Calculated density of states near the Fermi level and distance to the site's neighbours for point defects in crystals that contain oxygen

Calculated density of states near the Fermi level and distance to the site's neighbours for 9 point defects in crystals that contain oxygen are tabulated here. Method: PBEsol, program: VASP.

<table>
<tr><th>crystal</th><th>crystal structure</th><th>defect</th><th>DOS within 0.4 eV of the Fermi level (states/eV per atom)</th><th>mean distance to neighbours (Å)</th></tr>
<tr><td>ZnCuO2</td><td>P3m1</td><td>11.1% Ga</td><td>0.69</td><td>1.867</td></tr>
<tr><td>ZnNi2O4</td><td>I4_1/a</td><td>Ga-doped, cell of 28 atoms</td><td>0.51</td><td>1.878</td></tr>
<tr><td>Fe3O4</td><td>Fd-3m</td><td>Zn-doped, cell of 28 atoms</td><td>0.53</td><td>1.941</td></tr>
<tr><td>IrO2</td><td>P4_2/mnm</td><td>W-doped, cell of 24 atoms</td><td>0.46</td><td>1.951</td></tr>
<tr><td>OsO2</td><td>P4_2/mnm</td><td>Ta-doped, cell of 24 atoms</td><td>0.54</td><td>2.024</td></tr>
<tr><td>Sr2ZrRuO6</td><td>I4/m</td><td>8.33% F</td><td>0.33</td><td>2.160</td></tr>
<tr><td>InCu3O2</td><td>R-3m</td><td>F-doped, cell of 24 atoms</td><td>0.17</td><td>2.532</td></tr>
<tr><td>LaFeO3</td><td>R-3c</td><td>12.5% Cd</td><td>0.51</td><td>2.623</td></tr>
<tr><td>CsRbSb2O6</td><td>Fm-3m</td><td>Sr-doped, cell of 40 atoms</td><td>0.05</td><td>2.776</td></tr>
</table>

The distance to the site's neighbours is largest for Sr-doped CsRbSb2O6 and smallest for ZnCuO2 with 11.1% Ga, at 2.776 Å and 1.867 Å. Where the density of states near the Fermi level is higher, the distance to the site's neighbours is smaller in most cases. The comparison between Ta-doped OsO2 and Ga-doped ZnNi2O4 breaks the pattern. The density of states near the Fermi level is 0.54 states/eV per atom for Ta-doped OsO2 and 0.51 states/eV per atom for Ga-doped ZnNi2O4, but the distance to the site's neighbours of Ta-doped OsO2, 2.024 Å, is larger than the 1.878 Å found for Ga-doped ZnNi2O4. Likewise, LaFeO3 with 12.5% Cd has a higher density of states near the Fermi level than Sr2ZrRuO6 with 8.33% F (0.51 states/eV per atom against 0.33 states/eV per atom) while its distance to the site's neighbours (2.623 Å) is larger than that of Sr2ZrRuO6 with 8.33% F (2.160 Å).